**Results for films with (100) faces that contain silicon: density of states near the Fermi level and surface energy**

Calculations with PBE in VASP were carried out for 10 films with (100) faces that contain silicon. The table gives the resulting density of states near the Fermi level and surface energy.

| crystal | crystal structure | film | DOS within 0.2 eV of the Fermi level (states/eV per atom) | surface energy (J/m²) |
|---|---|---|---|---|
| HfSi(100) | Pnma | 10.3 Å | 0.5 | 2.43 |
| Si4Ge4SnC(100) | Imm2 | 5.7 Å | 0.3 | 0.79 |
| LaNiSi(100) | I4_1md | 10.5 Å | 0.8 | 1.28 |
| NiRu2Si6(100) | Immm | 7.7 Å | 0.4 | 1.25 |
| TiSi(100) | Cmmm | 5.5 Å | 0.9 | 1.61 |
| TiVCo2Si2(100) | Pmn2_1 | 7.2 Å | 1.2 | 2.76 |
| BaLi2Si(100) | Pmmn | 7.0 Å | 0.5 | 0.70 |
| CoNiRuSi6(100) | Imm2 | 7.6 Å | 0.5 | 1.45 |
| NbSi2(100) | I4/mmm | 8.2 Å | 0.5 | 2.24 |
| Ni2SiGe(100) | P2_1 | 14.0 Å | 0.4 | 0.56 |

A higher density of states near the Fermi level mostly goes together with a higher surface energy in this table. Not every pair follows the trend, however. LaNiSi(100) has a higher density of states near the Fermi level than HfSi(100), with 0.8 states/eV per atom compared with 0.5 states/eV per atom, but its surface energy of 1.28 J/m² is lower than the 2.43 J/m² of HfSi(100). The surface energy ranges from 0.56 J/m² for Ni2SiGe(100) to 2.76 J/m² for TiVCo2Si2(100).